# Screening results: density and volume per atom for crystals of space group R3

For this screening we calculated the density and volume per atom of 8 crystals of space group R3 using SevenNet-0 as implemented in SevenNet 0.13.0, and the results are collected in the table. Unlike the other columns, the mean atomic mass is taken straight from the formula.

| crystal | density (g/cm³) | volume per atom (Å³) | mean atomic mass (u) |
|---|---|---|---|
| Ga5InP6 | 4.143 | 21.68 | 54.1 |
| Co3PdSi4 | 6.959 | 11.80 | 49.4 |
| Ga5InAs6 | 5.113 | 24.71 | 76.1 |
| Si7Sn | 3.243 | 20.18 | 39.4 |
| Sc2MnBiO6 | 5.844 | 12.78 | 45.0 |
| MgCdGeSnO6 | 6.187 | 11.38 | 42.4 |
| TiFe3O6 | 4.819 | 10.73 | 31.1 |
| Ga5InN6 | 6.119 | 12.38 | 45.6 |

Sorting the table by mean atomic mass shows that the volume per atom mostly increases along with it, in the sense that a higher mean atomic mass tends to go with a larger volume per atom. Compare Co3PdSi4 with Si7Sn: the mean atomic mass is higher for Co3PdSi4 (49.4 u against 39.4 u), while the volume per atom is smaller (11.80 Å³ against 20.18 Å³). The largest volume per atom belongs to Ga5InAs6 and the smallest volume per atom to TiFe3O6, with 24.71 Å³ and 10.73 Å³ respectively. Averaged over the 3 crystals that contain oxygen, the volume per atom is 11.63 Å³. For the others it is 18.15 Å³.